### Calculated minimum direct gap, effective electron mass and effective hole mass for crystals of space group P3m1 that contain sulfur

Collected here are 15 crystals of space group P3m1 that contain sulfur together with their minimum direct gap, effective electron mass and effective hole mass, as calculated in VASP with r2SCAN. The calculations use crystal structures that had already been relaxed with another method, PBEsol. The mean atomic mass needs no calculation of the crystal, since it follows from the formula alone.

\begin{tabular}{lrrrr}
\hline
crystal & minimum direct gap (eV) & electron mass (mₑ) & hole mass (mₑ) & mean atomic mass (u) \\
\hline
Cd2PbSeS2 & 1.730 & 0.76 & 0.641 & 96 \\
Pb2SeS & 1.442 & 0.31 & 0.260 & 131 \\
CdSnTeS & 1.262 & 0.41 & 0.384 & 98 \\
ZnHgS2 & 0.875 & 0.11 & 0.304 & 83 \\
Zn2Cd4Se3S3 & 1.241 & 0.14 & 0.390 & 76 \\
Mg2ZnCdS4 & 2.535 & 0.23 & 0.639 & 44 \\
AgSbSO & 1.735 & 0.93 & 0.807 & 69 \\
CdPbTeS & 1.436 & 0.39 & 0.424 & 120 \\
Zn2CdHgS4 & 1.204 & 0.15 & 0.429 & 72 \\
Mg8SeS7 & 3.448 & 0.27 & 0.761 & 31 \\
Cd2HgSeS2 & 0.433 & 0.07 & 0.168 & 95 \\
Mg3Cd3SeS5 & 2.226 & 0.22 & 0.607 & 54 \\
InBiS2 & 1.864 & 0.94 & 0.588 & 97 \\
Be3Cd3SeS5 & 2.186 & 0.28 & 0.641 & 50 \\
Zn3Cd3SeS5 & 1.774 & 0.16 & 0.423 & 64 \\
\hline
\end{tabular}

The effective hole mass ranges from 0.168 mₑ for Cd2HgSeS2 up to 0.807 mₑ for AgSbSO. On the whole, the minimum direct gap is larger where the effective hole mass is larger, although the rule is not strict. One exception is AgSbSO, which has a larger effective hole mass than Mg2ZnCdS4 (0.807 mₑ against 0.639 mₑ) but a smaller minimum direct gap (1.735 eV against 2.535 eV). The same departure appears when Zn2CdHgS4 is set against Pb2SeS, since Zn2CdHgS4 has the larger effective hole mass of the two (0.429 mₑ versus 0.260 mₑ) while its minimum direct gap is smaller, at 1.204 eV as opposed to 1.442 eV.

Calculations of this kind do not tell us whether all of these crystals can actually be made, and some of them exist only on paper.